### Calculated lattice parameter c, c-axis phonon-limited hole mobility at 300 K and volume per atom of crystals of space group R3m that contain selenium

Using Quantum ESPRESSO with PBEsol, we calculated the lattice parameter c, c-axis phonon-limited hole mobility at 300 K and volume per atom of 6 crystals of space group R3m that contain selenium. The results are tabulated here. For the mobility, the bands were fitted to HSE06 in VASP, and the electron–phonon couplings come from a GGA in Quantum ESPRESSO.

```
crystal     c (Å)  c-axis phonon-limited hole mobility at 300 K (cm²/(V s))  volume per atom (Å³)
ZnBeSe2   18.7301                                                      60.3                 19.58
BeCdSeS   19.2507                                                      39.4                 20.68
ZnBeTeSe  19.4189                                                      93.9                 22.16
ZnCdSeS   20.1377                                                      32.2                 23.44
MgCdSeS   20.3556                                                      15.0                 25.34
YInSeS    22.7168                                                     187.3                 26.07
```

The highest c-axis phonon-limited hole mobility at 300 K in the table belongs to YInSeS (187.3 cm²/(V s)), the lowest to MgCdSeS (15.0 cm²/(V s)). In this set, lattice parameter c and c-axis phonon-limited hole mobility at 300 K appear unrelated. The 3 crystals that contain cadmium have a mean c-axis phonon-limited hole mobility at 300 K of 28.9 cm²/(V s), the others 113.8 cm²/(V s).